Results for crystals of space group P-42m: longitudinal speeds of sound

Listed are 20 crystals of space group P-42m with their longitudinal speeds of sound, as calculated in VASP with PBE. The mean atomic mass was not calculated but followed from the formula.

| crystal | longitudinal speed of sound (km/s) | mean atomic mass (u) |
|---|---|---|
| Li2HgI4 | 1.921 | 103.2 |
| Zn2CdHgSe4 | 3.597 | 95.0 |
| ZnCdHg2S4 | 3.711 | 88.4 |
| MgZn2CdSe4 | 4.072 | 72.9 |
| Mg2ZnCdSe4 | 4.129 | 67.8 |
| Zn2CdHgS4 | 4.217 | 71.5 |
| Zn4TeSe2O | 4.233 | 70.4 |
| AlGaIn2As4 | 4.310 | 78.3 |
| Zn4TeSeO2 | 4.358 | 62.5 |
| Ga4SbAs2P | 4.698 | 72.7 |
| MgZn6CdS8 | 5.187 | 49.1 |
| Al4Sb2AsP | 5.393 | 57.2 |
| AlGaIn2P4 | 5.503 | 56.3 |
| Al4SbAs2P | 5.748 | 51.3 |
| Zr2HfSnO8 | 6.055 | 50.6 |
| Al4SbAsP2 | 6.128 | 45.8 |
| ScAlIn2N4 | 6.467 | 44.7 |
| Si6GeSn | 6.617 | 45.0 |
| B4SbAs2P | 7.529 | 43.2 |
| ScAlGa2N4 | 7.599 | 33.4 |

- The highest longitudinal speed of sound was found for ScAlGa2N4, at 7.599 km/s. The lowest longitudinal speed of sound was that of Li2HgI4, at 1.921 km/s.
- On the whole, a higher longitudinal speed of sound went with a lower mean atomic mass in this table.
- The comparison of AlGaIn2As4 with Mg2ZnCdSe4 ran the other way. With 4.310 km/s against 4.129 km/s, AlGaIn2As4 had the higher longitudinal speed of sound, yet its mean atomic mass of 78.3 u was higher than the 67.8 u of Mg2ZnCdSe4.
- Crystals that contain mercury, 4 in all, averaged 3.361 km/s in longitudinal speed of sound, against 5.502 km/s for the remaining ones.
- With one element moving down its group, as in B4SbAs2P 7.529 km/s, Al4SbAs2P 5.748 km/s, Ga4SbAs2P 4.698 km/s, the longitudinal speed of sound fell every time.

It remains open from these calculations whether all the crystals can be made. Several are only hypothetical.